The following 11 crystals of space group P-6m2 were calculated with rev-vdW-DF2 in VASP, and the table reports their volume per atom, density of states near the Fermi level, density and formation energy.

```
crystal     volume per atom (Å³)  DOS within 0.2 eV of the Fermi level (states/eV per atom)  density (g/cm³)  formation energy (eV/atom)
Al2SbBr                    29.37                                                      0.224            3.614                       −0.08
NbReTe4                    25.92                                                      0.820            8.431                       −0.13
MoSnTe2Se2                 25.14                                                      0.260            6.910                       −0.16
TaFeSe4                    20.41                                                      0.709            7.493                       −0.52
BeGeTeSe                   26.66                                                      0.201            4.487                       −0.14
W2P3                       15.70                                                      0.248            9.740                       −0.38
Ga2SbBr                    30.34                                                      0.226            4.668                       −0.21
AlRu5                      13.59                                                      0.753           10.839                       −0.11
CuRu5                      13.35                                                      0.868           11.791                        0.09
PtMoSe4                    20.93                                                      0.559            8.026                       −0.27
In2SbBr                    34.14                                                      0.301            5.245                       −0.23
```

The densities of states near the Fermi level range from 0.201 states/eV per atom for BeGeTeSe to 0.868 states/eV per atom for CuRu5. Taken as a whole, the entries with a higher density also show a higher density of states near the Fermi level in most cases. The trend does not hold for W2P3 and TaFeSe4. Although the density of W2P3 is higher (9.740 g/cm³ compared with 7.493 g/cm³), its density of states near the Fermi level of 0.248 states/eV per atom is lower than the 0.709 states/eV per atom of TaFeSe4. Going down the group, the density of states near the Fermi level grows with every step (Al2SbBr 0.224 states/eV per atom, Ga2SbBr 0.226 states/eV per atom, In2SbBr 0.301 states/eV per atom).